## Crystals of space group P4_2/mnm compared by Debye temperature, volume per atom and density

Calculations with r2SCAN, run in VASP 6.6.1, provide the Debye temperature, volume per atom and density of the 11 crystals of space group P4_2/mnm in the table below.

```
crystal	elastic Debye temperature (K)	volume per atom (Å³)	density (g/cm³)
BeO	1180	7.1	2.908
GeO2	776	9.3	6.196
AlN	878	10.8	3.150
NiF2	447	11.0	4.861
GaN	569	12.0	5.813
FeF2	415	12.0	4.332
SnO2	550	12.1	6.869
HfO2	497	12.4	9.409
MnF2	389	13.0	3.963
GaP	393	21.3	3.919
Ge	319	26.0	4.644
```

As a rule, the volume per atom is smaller where the Debye temperature is higher. The tendency does not hold for SnO2 and NiF2. Although SnO2 has a higher Debye temperature (550 K against 447 K), its volume per atom is larger than that of NiF2 (12.1 Å³ against 11.0 Å³). HfO2 and FeF2 also break the tendency: HfO2 has the higher Debye temperature, 497 K against 415 K, but its volume per atom of 12.4 Å³ is larger than the 12.0 Å³ of FeF2.